### A table of energy above the bulk, density of states near the Fermi level and work function for sheets that contain molybdenum

Each row of the table is one of 10 sheets that contain molybdenum, and the columns give the energy above the bulk, density of states near the Fermi level and work function. These numbers were not measured but calculated, with PBE+D3(BJ) in VASP.

```json
[
  {"crystal": "ReMoS4", "form": "4 layers", "energy above the bulk (J/m²)": 0.60, "DOS within 0.2 eV of the Fermi level (states/eV per atom)": 0.5, "work function (eV)": 4.4},
  {"crystal": "VMoS4", "form": "3 layers", "energy above the bulk (J/m²)": 0.60, "DOS within 0.2 eV of the Fermi level (states/eV per atom)": 0.5, "work function (eV)": 6.0},
  {"crystal": "Ta2ReMoS8", "form": "single layer", "energy above the bulk (J/m²)": 0.56, "DOS within 0.2 eV of the Fermi level (states/eV per atom)": 0.4, "work function (eV)": 5.4},
  {"crystal": "ZrMoTe2Se2", "form": "2 layers", "energy above the bulk (J/m²)": 0.50, "DOS within 0.2 eV of the Fermi level (states/eV per atom)": 0.5, "work function (eV)": 4.8},
  {"crystal": "Cr2MoS6", "form": "2 layers", "energy above the bulk (J/m²)": 0.59, "DOS within 0.2 eV of the Fermi level (states/eV per atom)": 0.5, "work function (eV)": 5.6},
  {"crystal": "NbMoSe2S2", "form": "2 layers", "energy above the bulk (J/m²)": 0.62, "DOS within 0.2 eV of the Fermi level (states/eV per atom)": 0.5, "work function (eV)": 5.7},
  {"crystal": "TaMoSe4", "form": "3 layers", "energy above the bulk (J/m²)": 0.61, "DOS within 0.2 eV of the Fermi level (states/eV per atom)": 0.6, "work function (eV)": 5.4},
  {"crystal": "MoTe2", "form": "2 layers", "energy above the bulk (J/m²)": 0.61, "DOS within 0.2 eV of the Fermi level (states/eV per atom)": 0.3, "work function (eV)": 4.4},
  {"crystal": "Mo3Se4", "form": "single layer", "energy above the bulk (J/m²)": 0.59, "DOS within 0.2 eV of the Fermi level (states/eV per atom)": 0.6, "work function (eV)": 4.7},
  {"crystal": "TiMoSe4", "form": "4 layers", "energy above the bulk (J/m²)": 0.59, "DOS within 0.2 eV of the Fermi level (states/eV per atom)": 0.6, "work function (eV)": 5.6}
]
```

Sorting the crystals by work function does not bring any order into the energy above the bulk. In this table, the two properties are not clearly related.